Calculated surface energy, electron affinity, minimum direct gap and ionisation energy of films that contain aluminium

Below are the surface energy, electron affinity, minimum direct gap and ionisation energy of 13 films that contain aluminium. All values come from PBEsol calculations run in SIESTA.

```
crystal,crystal structure,film,surface energy (J/m²),electron affinity (eV),minimum direct gap (eV),ionisation energy (eV)
Sc3AlN4(010),C2/m,4.6 Å,3.238,3.009,0.342,3.31
AlB4As5(11-20),R3m,7.0 Å,1.110,4.594,0.823,5.12
AlGaAsN(11-20),P3m1,5.3 Å,0.531,4.481,0.876,5.02
InAlSb2(11-20),P3m1,6.7 Å,0.508,4.343,0.951,4.86
BaAlAgH6(110),F-43m,8.1 Å,0.404,3.459,1.039,4.48
Al2AsP(11-20),R3m,9.9 Å,0.934,4.602,1.057,5.35
GaAlAs2(11-20),R3m,10.1 Å,0.785,4.362,1.158,5.10
Y2AlGaN4(010),Cm,5.2 Å,1.192,2.263,1.317,3.51
Al3InAs4(010),Cm,8.2 Å,0.677,3.700,1.678,5.32
AlInO3(11-20),R3c,7.7 Å,1.510,4.829,1.775,6.60
Al4SbP3(11-20),R3m,4.0 Å,0.689,3.666,1.934,5.58
AlAsN2O(010),Cc,11.6 Å,1.571,4.220,2.128,6.34
Al2O3(100),C2/m,22.9 Å,0.995,2.613,4.532,6.89
```

Across the table, the minimum direct gap tends to be larger in crystals whose ionisation energy is higher. The tendency does not hold for AlB4As5(11-20) and Y2AlGaN4(010). Although the ionisation energy of AlB4As5(11-20), 5.12 eV, is higher than that of Y2AlGaN4(010), 3.51 eV, its minimum direct gap of 0.823 eV is smaller than the 1.317 eV of Y2AlGaN4(010). The largest minimum direct gap in the table belongs to Al2O3(100), at 4.532 eV, and the smallest to Sc3AlN4(010), at 0.342 eV.